## Transverse speed of sound, Poisson's ratio, minimum direct gap and lattice parameter a for a set of crystals of space group Imm2 that contain sulfur

For 7 crystals of space group Imm2 that contain sulfur, the table gives the transverse speed of sound, Poisson's ratio, minimum direct gap and lattice parameter a as calculated with PBE in VASP.

```
crystal,transverse speed of sound (km/s),Poisson's ratio,minimum direct gap (eV),a (Å)
MgCd2Te2S,1.736,0.3417,0.87,4.4888
Mg3Se2S,2.474,0.3399,2.67,4.1654
BeCd2Se2S,2.139,0.3197,1.07,3.9683
Cd2HgS3,1.752,0.3558,0.47,4.2156
MgZn2TeS2,2.378,0.3176,1.23,4.0691
Zn2CdTeS2,2.123,0.3226,0.61,4.0985
Zn5TeSe3S,2.300,0.2949,0.95,4.0865
```

In most cases, a crystal whose minimum direct gap is larger also has a higher transverse speed of sound. An exception: MgCd2Te2S, with a larger minimum direct gap than Cd2HgS3 (0.87 eV against 0.47 eV), has a transverse speed of sound of 1.736 km/s, which is lower than the 1.752 km/s of Cd2HgS3. For the 4 crystals that contain cadmium, the transverse speed of sound averages 1.938 km/s, compared with 2.384 km/s for all others. Highest value of transverse speed of sound: Mg3Se2S, 2.474 km/s. Lowest value: MgCd2Te2S, 1.736 km/s.